# Computed ionisation energy and minimum direct gap for films with (110) faces that contain oxygen

For 10 films with (110) faces that contain oxygen, the table lists ionisation energy and minimum direct gap. These are calculated values, obtained with PBE in Quantum ESPRESSO.

| crystal | crystal structure | film | ionisation energy (eV) | minimum direct gap (eV) |
|---|---|---|---|---|
| HfSiO4(110) | F-43m | 5.9 Å | 7.71 | 4.55 |
| Lu2Si2O7(110) | C2/m | 10.6 Å | 6.64 | 4.22 |
| SiGeO4(110) | C222_1 | 15.2 Å | 8.23 | 4.15 |
| ZrO2(110) | I4_1/amd | 5.7 Å | 6.70 | 3.92 |
| Si4SO7(110) | – | 12 Å, S at the surface | 7.11 | 3.11 |
| Ta2O5(110) | Cmmm | 11.1 Å | 6.51 | 2.82 |
| Cs2HgO2(110) | I4/mmm | 12.8 Å | 3.58 | 2.11 |
| LaSO(110) | Cmce | 10.9 Å | 3.70 | 1.93 |
| AgBiO2(110) | Pmc2_1 | 7.0 Å | 3.96 | 1.43 |
| Zn2CdO3(110) | – | 10 Å, Cd at the surface | 5.29 | 0.38 |

On the whole, crystals with a larger minimum direct gap also have a higher ionisation energy, though not without exceptions. The trend breaks down for Cs2HgO2(110) and Zn2CdO3(110). Although Cs2HgO2(110) has the larger minimum direct gap of the two (2.11 eV and 0.38 eV), its ionisation energy is lower than that of Zn2CdO3(110) (3.58 eV and 5.29 eV).

Lu2Si2O7(110) is another exception: its minimum direct gap is larger than that of Si4SO7(110) (4.22 eV against 3.11 eV), yet its ionisation energy is lower (6.64 eV against 7.11 eV). The mean ionisation energy is 7.42 eV for the 4 crystals that contain silicon and 4.96 eV for all the others. Of all the crystals here, SiGeO4(110) has the highest ionisation energy (8.23 eV) and Cs2HgO2(110) the lowest (3.58 eV).